Using UPET 0.3.1 at the PET-OMAD-S level, we calculated the volume per atom and formation energy of 8 crystals of space group P4mm. The results are tabulated below.

| crystal | volume per atom (Å³) | formation energy (eV/atom) |
|---|---|---|
| Y3In2BN6 | 13.0 | -0.62 |
| SrZn2AsP | 23.4 | -0.56 |
| Pb2SeS | 27.1 | -0.53 |
| ScGa2InN4 | 10.8 | -0.52 |
| SrCd2AsP | 27.1 | -0.47 |
| TaV2MoGe2 | 14.6 | -0.32 |
| SrHg2AsP | 27.4 | -0.29 |
| Cu3S2 | 14.5 | -0.16 |

Sorting by volume per atom does not bring the formation energy into any recognisable order. Although the volume per atom of Pb2SeS (27.1 Å³) is close to that of SrHg2AsP (27.4 Å³), their formation energy differs markedly: -0.53 eV/atom against -0.29 eV/atom. The formation energy ranges from -0.62 eV/atom for Y3In2BN6 to -0.16 eV/atom for Cu3S2.